### Calculated Young's modulus and density for crystals of space group Fm-3m that contain silver

We calculated Young's modulus and density for 8 crystals of space group Fm-3m that contain silver with r2SCAN in GPAW, and the results are collected in the table below.

| crystal | Young's modulus (GPa) | density (g/cm³) |
|---|---|---|
| Nb3Ag | 96.56 | 9.0 |
| Cs2AgAsBr6 | 31.28 | 4.7 |
| AlAg3 | 48.90 | 8.7 |
| Li3Ag | 20.87 | 3.2 |
| Cs2AgBiBr6 | 25.62 | 4.8 |
| Cs2InAgBr6 | 29.51 | 4.7 |
| LiAg7 | 88.83 | 9.3 |
| NbAg3 | 96.63 | 10.0 |

For density, the range runs from 3.2 g/cm³ for Li3Ag up to 10.0 g/cm³ for NbAg3. In most cases a higher Young's modulus goes along with a higher density. Cs2AgAsBr6 and Cs2AgBiBr6 are a case where it does not hold. Cs2AgAsBr6 has 31.28 GPa for Young's modulus and Cs2AgBiBr6 has 25.62 GPa, yet the density of Cs2AgAsBr6 is lower, at 4.7 g/cm³ against 4.8 g/cm³.